We calculated the gap between filled and empty levels and maximum atomic spin moment of 18 point defects in crystals that contain silicon. The method was r2SCAN+rVV10. The program was the unnamed code. The results are collected in the table below. The crystal structures were relaxed before these calculations. This was done with another method, r2SCAN.

| crystal | crystal structure | defect | gap between filled and empty levels (eV) | max. spin moment of an atom (μB) |
|---|---|---|---|---|
| SiGe4 | I-4m2 | Mn-doped, cell of 30 atoms | 0.00 | 3.6 |
| Zn2SiGeAs4 | I-4 | Fe-doped, cell of 32 atoms | 0.00 | 3.3 |
| LiCrSi2O6 | C2/c | Si-on-Cr antisite, cell of 40 atoms | 0.08 | 3.1 |
| Al2SiGeO7 | Cm | Fe-doped, cell of 44 atoms | 0.75 | 2.8 |
| SiGe3O8 | C2 | Ge vacancy (site 2 of 2), cell of 23 atoms | 1.58 | 0.8 |
| SiGe2Sn3N8 | Pm | Sn vacancy (site 1 of 3), cell of 27 atoms | 0.61 | 0.7 |
| Si2GeN4 | P1 | Si vacancy (site 8 of 8), cell of 27 atoms | 0.66 | 0.6 |
| Zn4SiSnO8 | F-43m | N-doped, cell of 56 atoms | 0.00 | 0.4 |
| YScSiO5 | C2 | Y interstitial, cell of 33 atoms | 0.31 | 0.4 |
| CaCdSi2O6 | C2/c | Cd vacancy, cell of 39 atoms | 0.00 | 0.3 |
| SiGeSnN4 | P2_1/m | Ga-doped, cell of 28 atoms | 0.00 | 0.2 |
| SiC | P6_3mc | C interstitial, cell of 73 atoms | 0.56 | 0.2 |
| SiO2 | C2/c | Bi-doped, cell of 24 atoms | 0.68 | 0.2 |
| LuScSi2O7 | C2 | Lu interstitial, cell of 34 atoms | 0.43 | 0.2 |
| LiSiBO4 | I-4 | Zn-doped, cell of 35 atoms | 0.00 | 0.1 |
| SiS2 | – | 4.17% Ga, sheet | 0.00 | 0.1 |
| ScInSi2O7 | C2 | In interstitial, cell of 34 atoms | 0.65 | 0.1 |
| MgZnSiO4 | Imma | In-doped, cell of 56 atoms | 0.00 | 0.1 |

Let us compare averages. The 3 crystals that contain zinc have a mean gap between filled and empty levels of 0.00 eV. The rest have a mean gap between filled and empty levels of 0.42 eV. We looked for a connection between the gap between filled and empty levels and the maximum atomic spin moment. In this table, none is clearly visible.